Calculated volume per atom, minimum optical phonon frequency, Fermi velocity and elastic constant C11 of crystals with the Heusler structure

Listed are 9 crystals with the Heusler structure with their volume per atom, minimum optical phonon frequency, Fermi velocity and elastic constant C11, all computed at the PBEsol level in the unnamed code.

```
crystal  volume per atom (Å³)  min. optical phonon at Γ (cm⁻¹)  mean Fermi velocity (×10⁵ m/s)  C11 (GPa)
TiHgPt2                16.258                             74.3                             4.6        174
NiCu2Pb                14.230                            113.0                             6.6        112
Al2NiPt                13.110                            120.8                             8.0        206
TaWMo2                 15.873                            166.3                             7.3        486
AlGaRu2                13.262                            173.5                             5.1        335
Ti2RuMo                14.649                            183.3                             4.8        348
AlCu2Ru                12.546                            183.8                             3.8        181
Ti2CuMo                14.537                            185.2                             3.7        240
HfVMn2                 13.254                            226.6                             3.7        381
```

Averaged over the 3 crystals that contain titanium, the Fermi velocity is 4.4 ×10⁵ m/s. Over the others it is 5.8 ×10⁵ m/s. Where the Fermi velocity is higher, the minimum optical phonon frequency is mostly lower. The tendency fails for TaWMo2 compared with TiHgPt2: Fermi velocity 7.3 ×10⁵ m/s against 4.6 ×10⁵ m/s, yet minimum optical phonon frequency 166.3 cm⁻¹ against 74.3 cm⁻¹, so its minimum optical phonon frequency is higher despite its higher Fermi velocity.